Calculations with RPBE, performed in SIESTA 5.4.2, provide the work function and density of states near the Fermi level of the 11 films with (11-20) faces gathered in the following table. Before these calculations, the crystal structures had been relaxed with PBEsol.

| crystal | crystal structure | film | work function (eV) | DOS within 0.2 eV of the Fermi level (states/eV per atom) |
|---|---|---|---|---|
| ScTaC2(11-20) | R-3m | 9.5 Å | 3.2 | 0.27 |
| Li4InAg2Bi(11-20) | R3m | 11.6 Å | 3.4 | 0.28 |
| Cd3Se2S(11-20) | P-3m1 | 5.9 Å | 4.6 | 0.32 |
| Al3Cu4(11-20) | R-3m | 5.4 Å | 3.9 | 0.41 |
| CuAuSn2(11-20) | P-3m1 | 8.5 Å | 4.2 | 0.43 |
| Al21Ag5Hg2(11-20) | – | 10 Å, Hg at the surface | 3.8 | 0.44 |
| CaSi2(11-20) | R-3m | 3.9 Å | 3.2 | 0.46 |
| TaC(11-20) | WC type | 9.1 Å | 3.5 | 0.54 |
| TaNbC2(11-20) | P-6m2 | 9.1 Å | 3.4 | 0.55 |
| Ti2CO(11-20) | R-3m | 6.0 Å | 2.9 | 0.57 |
| FeNi(11-20) | WC type | 6.2 Å | 3.7 | 0.97 |

At one end of the range stands FeNi(11-20), with a density of states near the Fermi level of 0.97 states/eV per atom, and at the other ScTaC2(11-20), with 0.27 states/eV per atom. There is no evident connection here between the work function and the density of states near the Fermi level.